**Table of band gap, ionisation energy and electron affinity for films with (110) faces**

For 15 films with (110) faces, the table gives the band gap, ionisation energy and electron affinity as calculated in VASP at the PBE level. All structures had been relaxed beforehand with r2SCAN.

| crystal | crystal structure | film | band gap (eV) | ionisation energy (eV) | electron affinity (eV) |
|---|---|---|---|---|---|
| GeO2(110) | rutile | 6.3 Å | 2.1 | 8.0 | 5.971 |
| TiO2(110) | P4_2/mnm | 16.2 Å | 1.7 | 7.2 | 5.556 |
| CdGeAs2(110) | I-42d | 16.8 Å | 0.5 | 4.9 | 4.395 |
| InN(110) | zinc blende | 3.5 Å | 1.2 | 5.4 | 4.240 |
| InAs(110) | zinc blende | 10.7 Å | 0.6 | 4.8 | 4.195 |
| GaCuS2(110) | I-42d | 11.3 Å | 1.4 | 5.3 | 3.945 |
| Cs2NaInCl6(110) | Fm-3m | 14.8 Å | 2.9 | 6.8 | 3.932 |
| AlCuS2(110) | I-42d | 7.4 Å | 1.8 | 5.5 | 3.635 |
| SnPbO3(110) | Cmcm | 12.4 Å | 1.8 | 5.4 | 3.619 |
| ZrSiO4(110) | I4_1/amd | 7.0 Å | 4.1 | 7.7 | 3.585 |
| Ba2CaMoO6(110) | Fm-3m | 11.8 Å | 2.1 | 4.9 | 2.821 |
| SiO2(110) | C222_1 | 4.3 Å | 5.6 | 8.4 | 2.723 |
| YN(110) | rock salt | 6.9 Å | 1.0 | 2.9 | 1.911 |
| LiCl(110) | rock salt | 8.9 Å | 5.0 | 6.6 | 1.599 |
| K2O(110) | antifluorite | 11.2 Å | 1.1 | 2.5 | 1.429 |

SiO2(110) has the highest ionisation energy in the table, 8.4 eV, and K2O(110) has the lowest ionisation energy, 2.5 eV. The ionisation energy and the band gap tend to rise together: a higher ionisation energy usually comes with a larger band gap. GeO2(110) and LiCl(110) go against this tendency. GeO2(110) has the higher ionisation energy (8.0 eV against 6.6 eV), yet its band gap is smaller: 2.1 eV against 5.0 eV. Also compare TiO2(110) with Ba2CaMoO6(110). Although the ionisation energy of TiO2(110) is higher (7.2 eV versus 4.9 eV), its band gap is smaller (1.7 eV versus 2.1 eV).